## Calculated band gap, density and mean nearest-neighbour distance for crystals that contain bromine

This data set contains 8 crystals that contain bromine. For each, ABINIT with PBE provides the calculated band gap, density and mean nearest-neighbour distance.

```
crystal                     band gap (eV)  density (g/cm³)  mean nearest-neighbour distance (Å)
NaBr (zinc blende)                    4.1             2.33                                2.877
CaBr2 (rutile)                        4.4             3.20                                2.914
Li4BrCl3 (Pm-3m)                      5.8             2.44                                2.629
K2SeBr6 (I4/mmm)                      1.6             3.47                                2.860
Cs2SnPbBr3Cl3 (Pm)                    1.4             4.05                                3.034
Cs2SnBr6 (Fm-3m)                      1.4             4.03                                2.952
CsHgBr3 (cubic perovskite)            0.0             5.21                                3.073
TlBr (CsCl type)                      2.0             7.10                                3.508
```

NaBr shows the lowest density (2.33 g/cm³), while TlBr shows the highest (7.10 g/cm³). A higher density generally goes with a larger mean nearest-neighbour distance in this table. The tendency does not hold for Li4BrCl3 and NaBr. Although Li4BrCl3 has a higher density (2.44 g/cm³, against 2.33 g/cm³ for NaBr), its mean nearest-neighbour distance of 2.629 Å is smaller than the 2.877 Å of NaBr.